This table reports calculated band gaps for 6 crystals of space group Pm-3m that contain fluorine. The calculations used mBJ in VASP. Before these calculations, all structures were relaxed with PBEsol. The column for mean atomic mass is derived from the formula and does not depend on the calculations.

```
crystal  mean atomic mass (u)  band gap (eV)
NaLi3F4                 14.98         11.376
Na3LiF4                 18.99         10.967
CaMg3F8                 22.08         10.135
Ca3MgF8                 24.71          9.834
CsNa3F4                 34.73          8.828
Cs3NaF4                 62.21          8.117
```

Sorting by mean atomic mass gives precisely the reverse of the sequence obtained by sorting by band gap. The band gap of NaLi3F4, 11.376 eV, is the largest band gap in the set. At the other end lies Cs3NaF4, with 8.117 eV.